The table below lists the net spin moment per atom and density of states near the Fermi level of 7 sheets that contain titanium, all calculated with PBE+D3(BJ) in VASP 6.6.1.

| crystal | form | net moment per atom (μB) | DOS within 0.2 eV of the Fermi level (states/eV per atom) |
|---|---|---|---|
| TiBr3 | single layer | 0.250 | 0.752 |
| Ti2Br3Cl3 | single layer | 0.250 | 0.751 |
| TiCl3 | 2 layers | 0.250 | 0.673 |
| TiVTe2Se2 | 2 layers | 0.221 | 0.543 |
| TiVTe4 | 2 layers | 0.200 | 0.575 |
| TiPS3 | 2 layers | 0.136 | 0.454 |
| TiVS4 | single layer | 0.085 | 0.561 |

In most cases, the crystal with the higher density of states near the Fermi level also has the larger net spin moment per atom. The tendency does not hold for TiVTe4 and TiVTe2Se2. The density of states near the Fermi level of TiVTe4 is higher, 0.575 states/eV per atom against 0.543 states/eV per atom, but its net spin moment per atom, 0.200 μB, is smaller than that of TiVTe2Se2, 0.221 μB. Among the crystals that contain vanadium, 3 in number, the density of states near the Fermi level averages 0.560 states/eV per atom. The other crystals average 0.657 states/eV per atom.